The densities given here for 10 crystals of space group Pm that contain selenium are computed values. They come from rev-vdW-DF2 calculations carried out with VASP. The mean atomic mass in the table comes from the formula alone. No calculation was needed for it.

```
crystal      mean atomic mass (u)  density (g/cm³)
TiMo3Te4Se4                 96.83              6.9
Nb4Te7Se                   111.98              7.1
W4TeSe3S4                  102.34              8.6
W4TeSe4S3                  106.25              8.7
W2TeSe2S                   114.21              9.0
GeSnSeS                     75.59              5.2
Pt4Se7S                    113.76              9.3
Zr2W2Te7Se                 126.86              7.8
Ge3SnTeSe3                  87.64              5.7
Cu2Ge2TeSe3                 79.61              6.5
```

In this table, mean atomic mass and density mostly rise together. A few crystals may depart from this. An example against the trend is Nb4Te7Se. Its mean atomic mass of 111.98 u exceeds the 102.34 u of W4TeSe3S4. Its density of 7.1 g/cm³ is nonetheless lower than that of W4TeSe3S4, which is 8.6 g/cm³.

Despite heavier atoms, Nb4Te7Se is less dense than W4TeSe3S4. The larger volume per atom of Nb4Te7Se is the cause. It amounts to 26.244 Å³, against 19.863 Å³ for W4TeSe3S4, and density is mean atomic mass over volume per atom. In mean atomic mass, Nb4Te7Se and Pt4Se7S are almost the same, with 111.98 u and 113.76 u. In density, they differ markedly, with 7.1 g/cm³ and 9.3 g/cm³.